The following table contains calculated values of the distance to the site's neighbours and change in volume per atom for 12 yttrium-doped crystals. The calculations were performed in the unnamed plane-wave code with r2SCAN.

<table>
<tr><th>crystal</th><th>crystal structure</th><th>defect</th><th>mean distance to neighbours (Å)</th><th>change in volume (%)</th></tr>
<tr><td>La5Sb3</td><td>P6_3/mcm</td><td>Y-doped, cell of 32 atoms</td><td>3.3442</td><td>-0.84</td></tr>
<tr><td>ScTaO4</td><td>P2/c</td><td>Y-doped, cell of 24 atoms</td><td>2.2420</td><td>2.41</td></tr>
<tr><td>Sc4Zn2CuIr</td><td>R-3m</td><td>Y-doped, cell of 32 atoms</td><td>2.9288</td><td>1.42</td></tr>
<tr><td>Ce2ZrS6</td><td>P-3m1</td><td>Y-doped, cell of 36 atoms</td><td>2.8577</td><td>-0.22</td></tr>
<tr><td>WO3</td><td>P4/nmm</td><td>Y-doped, cell of 32 atoms</td><td>2.1591</td><td>5.91</td></tr>
<tr><td>ZrHf3O8</td><td>Amm2</td><td>Y-doped, cell of 24 atoms</td><td>2.2795</td><td>3.24</td></tr>
<tr><td>HfN</td><td>rock salt</td><td>Y-doped, cell of 32 atoms</td><td>2.3346</td><td>1.28</td></tr>
<tr><td>ThGa2</td><td>P6/mmm</td><td>Y-doped, cell of 24 atoms</td><td>3.2247</td><td>-0.70</td></tr>
<tr><td>ThSi</td><td>Pnma</td><td>Y-doped, cell of 32 atoms</td><td>3.0800</td><td>-0.63</td></tr>
<tr><td>HfNb3O6</td><td>R-3</td><td>Y-doped, cell of 40 atoms</td><td>2.2198</td><td>1.16</td></tr>
<tr><td>Ta2O5</td><td>Cmmm</td><td>Y-doped, cell of 28 atoms</td><td>2.2274</td><td>2.60</td></tr>
<tr><td>SrCu2O3</td><td>Pmmn</td><td>Y-doped, cell of 48 atoms</td><td>2.4393</td><td>-1.49</td></tr>
</table>

The distance to the site's neighbours ranges from 2.1591 Å for Y-doped WO3 to 3.3442 Å for Y-doped La5Sb3. A tendency is apparent: where the distance to the site's neighbours is larger, the change in volume per atom is usually smaller. This does not hold for Y-doped ZrHf3O8 and Y-doped HfNb3O6. The distance to the site's neighbours is 2.2795 Å for Y-doped ZrHf3O8 and 2.2198 Å for Y-doped HfNb3O6, whereas the change in volume per atom is 3.24 % for Y-doped ZrHf3O8 and 1.16 % for Y-doped HfNb3O6, so that the change in volume per atom of Y-doped ZrHf3O8 is larger. A mean distance to the site's neighbours of 2.2612 Å is obtained for the 6 crystals that contain oxygen, against 2.9617 Å for all others.